The ionisation energy, electron affinity and band gap of 10 films that contain oxygen were calculated with PBE in GPAW and are gathered in the table that follows. Structural relaxation was done separately, with PBEsol, prior to the calculations reported here.

| crystal | crystal structure | film | ionisation energy (eV) | electron affinity (eV) | band gap (eV) |
|---|---|---|---|---|---|
| MgO(110) | rock salt | 22.3 Å | 4.629 | 2.421 | 2.208 |
| ZrHfO4(010) | Pmmn | 5.4 Å | 4.615 | 2.129 | 2.486 |
| ZrTiO4(010) | Pc | 5.0 Å | 7.674 | 4.479 | 3.195 |
| Ta2O5(100) | Pmmn | 9.6 Å | 6.102 | 3.986 | 2.116 |
| LiInO2(001) | I4_1/amd | 9.3 Å | 5.208 | 4.059 | 1.149 |
| ScGa2InO6(10-10) | P-3m1 | 5.7 Å | 6.769 | 4.604 | 2.165 |
| V2SO4(010) | – | 12 Å, S at the surface | 6.603 | 5.580 | 1.022 |
| Zn3CdO4(010) | Cm | 5.0 Å | 5.917 | 4.583 | 1.334 |
| MgSnO3(11-20) | R-3 | 5.3 Å | 6.899 | 4.865 | 2.034 |
| SiGeO4(100) | P-42_1m | 8.6 Å | 8.188 | 5.313 | 2.875 |

Of the crystals in the table, SiGeO4(100) has the highest ionisation energy, at 8.188 eV, and ZrHfO4(010) has the lowest, at 4.615 eV. As a rule, though with exceptions, a crystal whose electron affinity is larger also has a higher ionisation energy. Not every pair follows it, however. For V2SO4(010) the electron affinity is 5.580 eV and for ZrTiO4(010) it is 4.479 eV, so V2SO4(010) has the larger electron affinity, but its ionisation energy of 6.603 eV is lower than the 7.674 eV found for ZrTiO4(010).